**Computed density and Poisson's ratio for a set of crystals that contain beryllium**

Using UPET at the PET-OMAD-S level, the density and Poisson's ratio were computed for 13 crystals that contain beryllium, and the table below reports them.

| crystal | structure | density (g/cm³) | Poisson's ratio |
|---|---|---|---|
| Be2C | antifluorite | 2.483 | 0.09 |
| MgBe7 | P-6m2 | 1.889 | 0.17 |
| CaBe2As2 | P-3m1 | 3.999 | 0.23 |
| BeO | rock salt | 3.499 | 0.23 |
| TiBe | CsCl type | 3.846 | 0.26 |
| Zn3BeS4 | P-43m | 3.877 | 0.29 |
| BeGeBi2 | P3m1 | 7.502 | 0.30 |
| MgBeSe2 | P3m1 | 3.733 | 0.30 |
| Be2Pd3 | I4/mmm | 9.597 | 0.31 |
| BeCdSeS | R3m | 4.677 | 0.32 |
| BePd | CsCl type | 8.748 | 0.33 |
| Zr5Be | R32 | 6.345 | 0.38 |
| BeAlNi2 | Heusler | 6.158 | 0.39 |

The highest density in this set belongs to Be2Pd3 (9.597 g/cm³), and the lowest density belongs to MgBe7 (1.889 g/cm³). Across the table, crystals with a higher Poisson's ratio mostly have a higher density as well, although the link is not strict. Not every pair fits the tendency. The Poisson's ratio of BeAlNi2 (0.39) is higher than that of Be2Pd3 (0.31), but the density of BeAlNi2, 6.158 g/cm³, is lower than the 9.597 g/cm³ found for Be2Pd3.